I calculated the elastic constant C44 and volume per atom of 17 crystals that contain magnesium with SevenNet-0 in SevenNet, and the results are in the table below.

| crystal | C44 (GPa) | volume per atom (Å³) |
|---|---|---|
| MgHg7O8 (P3m1) | 9 | 17.6 |
| Mg2Hg3SeS4 (R3m) | 12 | 26.2 |
| MgCdSeS (P3m1) | 12 | 26.5 |
| Mg3Bi2 (P-3m1) | 14 | 29.1 |
| MgCd2CoO4 (P3m1) | 18 | 14.5 |
| Mg5Cd3S8 (P-4) | 28 | 24.2 |
| Mg2GaCuS4 (I-42m) | 32 | 21.0 |
| MgZrNi2Sb2 (R3m) | 34 | 19.2 |
| MgAl2N2F2 (F-43m) | 34 | 11.5 |
| MgZnSn2O6 (R3) | 39 | 11.8 |
| Mg2Ti3GaO8 (R-3m) | 52 | 11.1 |
| MgZnSi2O6 (R3) | 54 | 9.2 |
| MgZnIn4O8 (F-43m) | 58 | 13.3 |
| MgAlInO4 (R3m) | 60 | 11.5 |
| Mg3SeO2 (P-3m1) | 62 | 13.0 |
| MgScGaO4 (R3m) | 65 | 11.6 |
| MgSiO3 (R-3) | 86 | 9.1 |

Of all the crystals here, MgSiO3 has the highest elastic constant C44 (86 GPa), while MgHg7O8 has the lowest (9 GPa). Crystals with a higher elastic constant C44 mostly have a smaller volume per atom.

Compare MgZnIn4O8 and MgAl2N2F2: the elastic constant C44 is higher for MgZnIn4O8 (58 GPa, against 34 GPa), but the volume per atom is larger (13.3 Å³, against 11.5 Å³). The same happens with Mg3SeO2 and Mg2Ti3GaO8. Although Mg3SeO2 has a higher elastic constant C44 than Mg2Ti3GaO8 (62 GPa versus 52 GPa), it has a volume per atom of 13.0 Å³, which is larger than the 11.1 Å³ found for Mg2Ti3GaO8. If you separate the 10 crystals that contain oxygen from the others, the mean elastic constant C44 comes to 50 GPa for them and 24 GPa for the rest.